The table below lists the minimum direct gap and mean nearest-neighbour distance of 8 single layers, all calculated with r2SCAN+D3(BJ)-ATM in the unnamed code.

```
crystal     minimum direct gap (eV)  mean nearest-neighbour distance (Å)
Be2PI                           3.1                                2.181
Sn4Se7S                         1.2                                2.674
TiPBr                           1.6                                2.495
BiSbTe2Se                       1.2                                2.974
GaInTeS                         2.1                                2.587
GaInTe2                         1.8                                2.684
Li3AlGa2S6                      3.3                                2.319
GaS                             3.3                                2.328
```

The mean nearest-neighbour distance ranges from 2.181 Å for Be2PI up to 2.974 Å for BiSbTe2Se. Crystals with a larger minimum direct gap mostly have a smaller mean nearest-neighbour distance, although the trend is not strict. GaS and Be2PI break the pattern: GaS has the larger minimum direct gap of the two (3.3 eV versus 3.1 eV), and still its mean nearest-neighbour distance (2.328 Å) is larger than that of Be2PI (2.181 Å).